Calculations were carried out with UPET at the PET-OMAD-S level for 11 crystals of three elements. The mean nearest-neighbour distance and bulk modulus obtained are listed below.

```
crystal,structure,mean nearest-neighbour distance (Å),bulk modulus (GPa)
K4TeSe,P4/mmm,3.362,15.2
Sr4IBr7,Cm,3.036,13.6
AlIn6Sb7,R3m,2.785,43.6
SrAgP,P6_3/mmc,2.758,60.0
YNbSi2,Pmc2_1,2.571,126.1
Si3Ge2Sn,Imm2,2.429,69.6
TaNbN2,Pmm2,2.206,306.4
TaV3C4,Cmmm,2.082,285.8
HfVB2,Pmn2_1,2.081,211.1
Nb2Ge3C5,R3m,2.011,176.8
ZrTa2B6,R-3m,2.002,257.6
```

Where the mean nearest-neighbour distance is larger, the bulk modulus is mostly lower. TaNbN2 goes against this: its mean nearest-neighbour distance is larger than that of Nb2Ge3C5 (2.206 Å against 2.011 Å), yet its bulk modulus is higher (306.4 GPa against 176.8 GPa). The extremes of the mean nearest-neighbour distance are given by K4TeSe with 3.362 Å at the upper end and by ZrTa2B6 with 2.002 Å at the lower end.